Calculated density, elastic constant C11 and formation energy for crystals of space group P4mm

MACE-MPA-0 calculations in MACE supplied the density, elastic constant C11 and formation energy of the 14 crystals of space group P4mm in the following table.

| crystal | density (g/cm³) | C11 (GPa) | formation energy (eV/atom) |
|---|---|---|---|
| CeTi2Sn2Sb | 6.5 | 82.0 | -0.2691 |
| CeTi2Ge2Sb | 6.5 | 90.8 | -0.4391 |
| Li4Fe4BiAs3 | 6.1 | 92.3 | -0.3156 |
| Al3Ni2Ag3 | 7.2 | 98.1 | -0.0838 |
| AlNi2Sb | 7.4 | 99.5 | -0.1776 |
| CeTi2Si2Sb | 5.6 | 104.5 | -0.4330 |
| AlCoNiCu | 7.3 | 150.0 | -0.1311 |
| TiAlCoNi | 6.3 | 204.6 | -0.5393 |
| TiCuAgW | 10.7 | 213.7 | 0.1161 |
| Ta4CBr | 13.3 | 220.9 | -0.0933 |
| MnFeCoPt | 11.4 | 265.7 | -0.1224 |
| NbAlCoRh | 8.4 | 306.9 | -0.5763 |
| TiTaCo9Mo | 10.0 | 323.2 | -0.1761 |
| HfNbCr2N2 | 9.6 | 453.1 | -0.9660 |

HfNbCr2N2 shows the highest elastic constant C11 in the table (453.1 GPa), CeTi2Sn2Sb the lowest (82.0 GPa). The density and the elastic constant C11 broadly go together: crystals whose density is higher mostly have a higher elastic constant C11. The tendency fails for Ta4CBr relative to HfNbCr2N2: the density is higher for Ta4CBr (13.3 g/cm³, as against 9.6 g/cm³), whereas the elastic constant C11 is lower (220.9 GPa, as against 453.1 GPa). Down the group the elastic constant C11 falls at each step: CeTi2Si2Sb 104.5 GPa, CeTi2Ge2Sb 90.8 GPa, CeTi2Sn2Sb 82.0 GPa.